Elastic constant C13, shear modulus, maximum zone-centre phonon frequency without LO shift and elastic constant C33 across crystals that contain tin

Below are calculated values of the elastic constant C13, shear modulus, maximum zone-centre phonon frequency without LO shift and elastic constant C33 for 10 crystals that contain tin. The method throughout was PET-OMAD-S, run in UPET 0.3.1.

```
crystal	C13 (GPa)	shear modulus (GPa)	max. phonon at Γ, no LO shift (cm⁻¹)	C33 (GPa)
Si2GeSnC2 (P3m1)	67	63.49	777.14	272.56
Si3Ge2SnC2 (P3m1)	60	56.19	768.98	239.16
SnN3 (R-3m)	45	39.22	978.85	191.67
SiGe4Sn (P3m1)	35	32.21	370.63	119.81
CuAuSn2 (P-3m1)	63	28.23	208.35	151.54
CdSnTeSe (P4/mmm)	24	24.61	145.89	128.71
HgSnTeSe (P4/mmm)	30	20.13	145.38	133.78
Ge5Sn2Pb3 (R3m)	28	16.70	208.87	74.30
NaSnAs (P6_3mc)	16	15.94	217.66	40.30
Sr2CdHg4Sn (R-3m)	31	9.16	125.34	64.59
```

On the whole, crystals with a higher shear modulus also have a higher elastic constant C33. The tendency is not without exceptions. It does not hold for SiGe4Sn against HgSnTeSe: shear modulus 32.21 GPa against 20.13 GPa, but elastic constant C33 119.81 GPa against 133.78 GPa, so the elastic constant C33 of SiGe4Sn is lower. Taking only the 3 crystals that contain silicon gives a mean shear modulus of 50.63 GPa. The rest of the table gives 22.00 GPa. For shear modulus, the extremes are Si2GeSnC2 at 63.49 GPa and Sr2CdHg4Sn at 9.16 GPa, the former being the highest and the latter the lowest in the set.